Calculations with PBEsol in VASP give the volume per atom and Fermi velocity of 8 crystals that contain boron. The table collects the results. The mean atomic mass is not a result of the calculations. It follows directly from the formula.

| crystal | structure | volume per atom (Å³) | mean Fermi velocity (×10⁵ m/s) | mean atomic mass (u) |
|---|---|---|---|---|
| B2PN | R-3m | 7.61 | 10.1 | 16.7 |
| AlBPN | Pmm2 | 11.08 | 8.6 | 20.7 |
| ScB2 | P6/mmm | 9.86 | 6.1 | 22.2 |
| BAsPN | P3m1 | 13.74 | 3.9 | 32.7 |
| InBAsN | Pmm2 | 15.74 | 6.5 | 53.6 |
| TiWBC | R3m | 10.46 | 4.5 | 63.6 |
| TaNbB2 | P4/mmm | 11.92 | 5.6 | 73.9 |
| AlBBiAs | P3m1 | 20.14 | 8.9 | 80.4 |

On the whole, the mean atomic mass is higher where the volume per atom is larger. This is a tendency, not a law. BAsPN is an exception. Its volume per atom is larger than that of TiWBC (13.74 Å³ against 10.46 Å³). Yet its mean atomic mass, 32.7 u, is lower than that of TiWBC, 63.6 u.

The volume per atom spans a range from 7.61 Å³ for B2PN to 20.14 Å³ for AlBBiAs. Consider the 3 crystals that contain arsenic. Their mean volume per atom is 16.54 Å³. The remaining crystals average 10.19 Å³.